For 10 crystals that contain oxygen, the table gives the Debye temperature, volume per atom, elastic constant C11 and bulk modulus obtained from PBE calculations in VASP.

| crystal | structure | elastic Debye temperature (K) | volume per atom (Å³) | C11 (GPa) | bulk modulus (GPa) |
|---|---|---|---|---|---|
| ScNbSi2O8 | I-4m2 | 739.94 | 10.6 | 371.6 | 207.3 |
| SrHfAl2O6 | P4/mmm | 669.24 | 10.2 | 345.8 | 194.0 |
| W3MoO12 | R-3 | 588.15 | 14.0 | 319.2 | 172.5 |
| AlGaCu2O4 | P-3m1 | 528.19 | 10.8 | 249.4 | 158.3 |
| GeSnO3 | cubic perovskite | 486.48 | 13.3 | 282.6 | 152.8 |
| Mg2PbO4 | spinel | 418.81 | 12.3 | 159.8 | 125.4 |
| Nb2CO | P3m1 | 365.83 | 13.8 | 216.4 | 191.0 |
| Ba2PbO4 | I4/mmm | 309.97 | 18.5 | 148.2 | 84.9 |
| KAuSeO6 | P312 | 309.57 | 15.4 | 160.6 | 53.4 |
| Gd2O3 | P-3m1 | 302.07 | 14.5 | 227.1 | 134.0 |

- Taken over the whole table, a smaller volume per atom is mostly found together with a higher Debye temperature.
- An exception is W3MoO12 against Mg2PbO4: W3MoO12 has the higher Debye temperature of the two (588.15 K against 418.81 K), yet its volume per atom of 14.0 Å³ is larger than that of Mg2PbO4 (12.3 Å³).
- Among these crystals, ScNbSi2O8 has the highest Debye temperature, at 739.94 K, while Gd2O3 has the lowest, at 302.07 K.

As volumes from PBE are usually slightly larger than measured, the resulting densities are usually slightly too low.